The table below gives calculated density and volume per atom for 7 crystals of space group R32, obtained with MACE-MPA-0 as implemented in MACE. The column giving mean atomic mass is obtained from each formula and is not an outcome of the calculations.

| crystal | density (g/cm³) | volume per atom (Å³) | mean atomic mass (u) |
|---|---|---|---|
| HfCdO3 | 8.318 | 13.5 | 67.8 |
| ZrGa2PbO6 | 7.511 | 11.8 | 53.4 |
| ZrIn2PbO6 | 7.422 | 14.0 | 62.4 |
| LuScO3 | 6.962 | 12.8 | 53.6 |
| ZrAl2PbO6 | 6.845 | 10.9 | 44.8 |
| LaIn3B4O12 | 5.008 | 11.9 | 35.9 |
| Al3GaO6 | 4.532 | 9.0 | 24.7 |

Crystals with a higher mean atomic mass generally also have a higher density, although the pattern is not without exceptions. The trend does not hold for ZrIn2PbO6 and ZrGa2PbO6. Although ZrIn2PbO6 has the higher mean atomic mass of the two (62.4 u versus 53.4 u), its density of 7.422 g/cm³ is lower than that of ZrGa2PbO6 (7.511 g/cm³). Throughout this data set, density is taken as mean atomic mass divided by volume per atom. In u and Å³ this gives u/Å³, and multiplying by 1.6605 converts it to g/cm³. At 8.318 g/cm³, the density of HfCdO3 is the highest in the table, whereas that of Al3GaO6, at 4.532 g/cm³, is the lowest.